Mean nearest-neighbour distance, band gap and density of crystals that contain boron

The table lists the mean nearest-neighbour distance, band gap and density of 15 crystals that contain boron, all calculated with HISS in the unnamed code.

```
crystal      structure  mean nearest-neighbour distance (Å)  band gap (eV)  density (g/cm³)
AlB3As2P2         Fmm2                                 2.05           1.62            3.890
In3BN4           P-43m                                 1.83           1.65            7.035
Hf5NbB4           P4/m                                 2.27           0.00           11.974
Hf3Nb3B4          Amm2                                 2.25           0.00           10.564
AlGaBSb3          Imm2                                 2.49           0.80            5.290
Hf3B2           P4/mbm                                 2.28           0.00           12.646
BN         zinc blende                                 1.55           6.69            3.585
Nb3B2           P4/mbm                                 2.22           0.00            7.993
B4As3P              Cm                                 2.00           2.02            4.814
WB            I4_1/amd                                 2.09           0.00           15.913
BP            wurtzite                                 1.95           1.97            3.027
TiB           I4_1/amd                                 2.09           0.00            4.727
BAs           wurtzite                                 2.05           2.06            5.315
B2AsP               Cm                                 1.98           2.02            4.270
Al3BAs2P2         Fmm2                                 2.17           1.90            3.335
```

The mean nearest-neighbour distance ranges from 1.55 Å for BN up to 2.49 Å for AlGaBSb3. The band gap and the mean nearest-neighbour distance largely run against each other: a larger band gap usually comes with a smaller mean nearest-neighbour distance. One exception is BAs, which has a larger band gap than In3BN4 (2.06 eV against 1.65 eV) but a larger mean nearest-neighbour distance (2.05 Å against 1.83 Å).